This table holds 13 tin-doped crystals that contain phosphorus. For each one it gives the substitution energy and maximum gap near the Fermi level, as calculated with PBEsol in Quantum ESPRESSO.

| crystal | crystal structure | defect | substitution energy (eV) | max. gap near the Fermi level (eV) |
|---|---|---|---|---|
| Al3AsP2 | Imm2 | Sn-doped, cell of 30 atoms | 1.763 | 1.294 |
| GaInP2 | R3m | Sn-doped, cell of 32 atoms | 0.960 | 0.642 |
| GaIn2P3 | P3m1 | Sn-doped, cell of 24 atoms | 0.914 | 0.515 |
| Al3Ga3As4P2 | P3m1 | Sn-doped, cell of 36 atoms | 1.414 | 0.805 |
| Ga4In2AsP5 | Cm | Sn-doped, cell of 24 atoms | 0.903 | 0.607 |
| AlGa2P3 | P3m1 | Sn-doped, cell of 24 atoms | 1.672 | 1.241 |
| Ga2InAsP2 | Imm2 | Sn-doped, cell of 30 atoms | 1.502 | 0.233 |
| Ga4In3P7 | Cm | Sn-doped, cell of 28 atoms | 1.115 | 0.867 |
| Al2In3P5 | R3m | Sn-doped, cell of 30 atoms | 1.490 | 0.657 |
| Al2Ga3As2P3 | Cm | Sn-doped, cell of 30 atoms | 1.899 | 1.315 |
| AlP | wurtzite | Sn-doped, cell of 36 atoms | 1.887 | 1.425 |
| GaP | I-4m2 | Sn-doped, +2.4% biaxial strain in the (001) plane, cell of 32 atoms | 1.659 | 1.071 |
| Ga2AsP | R3m | Sn-doped, cell of 32 atoms | 1.570 | 0.700 |

As a rule, the maximum gap near the Fermi level is larger where the substitution energy is higher. The rule does not always hold. Among the departures from this tendency is Sn-doped Ga2InAsP2. Its substitution energy of 1.502 eV exceeds the 0.960 eV of Sn-doped GaInP2, whereas its maximum gap near the Fermi level (0.233 eV) is smaller than the 0.642 eV found for Sn-doped GaInP2. Group the crystals that contain indium. There are 6 of them, with a mean maximum gap near the Fermi level of 0.587 eV. The others average 1.122 eV. These are neutral defects. The energies are given for atoms exchanged with the pure elements.